Calculated substitution energy, change in volume per atom and distance to the site's neighbours of sulfur-doped crystals that contain oxygen

The table below collects the substitution energy, change in volume per atom and distance to the site's neighbours of 18 sulfur-doped crystals that contain oxygen, all of them calculated with PBEsol in VASP.

| crystal | crystal structure | defect | substitution energy (eV) | change in volume (%) | mean distance to neighbours (Å) |
|---|---|---|---|---|---|
| ZrHfO4 | Pc | S-doped, cell of 24 atoms | 4.7 | 1.5 | 2.45 |
| AlCuO2 | P6_3/mmc | S-doped, cell of 32 atoms | 4.7 | 4.5 | 2.16 |
| HfTi3O8 | C222 | S-doped, cell of 36 atoms | 4.0 | 1.9 | 2.35 |
| Ca6PtO8 | Fm-3m | S-doped, cell of 60 atoms | 4.0 | 2.5 | 2.52 |
| Si3Bi2O9 | P6_3/m | S-doped, cell of 28 atoms | 3.9 | 5.5 | 2.12 |
| Li3PO4 | Pmn2_1 | S-doped, cell of 32 atoms | 3.9 | 5.4 | 2.00 |
| Li3TaO4 | C2/c | S-doped, cell of 32 atoms | 3.8 | 6.0 | 2.31 |
| Ca3GeO | Pm-3m | S-doped, cell of 40 atoms | 3.8 | 4.3 | 2.53 |
| Ca3SiO5 | R3m | S-doped, cell of 27 atoms | 3.4 | 5.1 | 2.10 |
| Sr3V2O8 | R-3m | S-doped, cell of 52 atoms | 3.2 | 2.7 | 2.14 |
| KZn2BCl2O3 | R32 | S-doped, cell of 36 atoms | 3.1 | 0.2 | 2.21 |
| BaWO4 | I4_1/a | S-doped, cell of 24 atoms | 3.1 | 4.3 | 2.19 |
| Zr3O | P6_322 | S-doped, cell of 24 atoms | 3.0 | 3.6 | 2.41 |
| YClO | P4/nmm | S-doped, −1.5% biaxial strain in the (001) plane, cell of 24 atoms | 2.9 | 0.6 | 3.27 |
| GaAgO2 | R-3m | S-doped, cell of 28 atoms | 2.8 | 4.1 | 2.27 |
| Na3ClO | Pm-3m | S-doped, cell of 40 atoms | 2.5 | −0.2 | 3.07 |
| PbO2 | rutile | S-doped, cell of 24 atoms | 2.2 | 3.7 | 2.53 |
| La2SeO2 | P-3m1 | S-doped, cell of 30 atoms | −0.3 | −0.8 | 3.06 |

The largest distance to the site's neighbours in the table belongs to S-doped YClO and the smallest to S-doped Li3PO4, the two values being 3.27 Å and 2.00 Å. Comparing the distance to the site's neighbours with the change in volume per atom, one finds that a larger distance to the site's neighbours goes with a smaller change in volume per atom in most of the table.

Compare S-doped Ca3GeO and S-doped KZn2BCl2O3. Although the distance to the site's neighbours of S-doped Ca3GeO is larger (2.53 Å against 2.21 Å), its change in volume per atom (4.3 %) is larger than the 0.2 % of S-doped KZn2BCl2O3. S-doped HfTi3O8 and S-doped Li3TaO4 have nearly the same distance to the site's neighbours, 2.35 Å and 2.31 Å, but their changes in volume per atom differ clearly, at 1.9 % and 6.0 %. Only neutral defects are treated, and each energy is for atoms exchanged with the pure elements.